### Worked example with single layers: net spin moment per atom and mean nearest-neighbour distance

Below you will find 8 single layers. Their net spin moment per atom and mean nearest-neighbour distance were calculated with PBE, and the unnamed code was the program used.

| crystal | net moment per atom (μB) | mean nearest-neighbour distance (Å) |
|---|---|---|
| CoC2S2N2 | 0.14 | 1.41 |
| NiPS3 | 0.39 | 2.14 |
| MgTiP2S6 | 0.19 | 2.17 |
| FeAu2SiS4 | 0.50 | 2.24 |
| MnPSe3 | 0.99 | 2.32 |
| CoCl2 | 1.00 | 2.44 |
| Cr2SiSnSe6 | 0.60 | 2.45 |
| MnBr2 | 1.67 | 2.70 |

Next, compare mean nearest-neighbour distance and net spin moment per atom. In this table, a larger mean nearest-neighbour distance usually goes along with a larger net spin moment per atom. Not every pair follows it. Compare MgTiP2S6 and NiPS3: the mean nearest-neighbour distance of MgTiP2S6 is 2.17 Å, that of NiPS3 is 2.14 Å, but for the net spin moment per atom we find 0.19 μB for MgTiP2S6 and 0.39 μB for NiPS3, so the net spin moment per atom of MgTiP2S6 is smaller.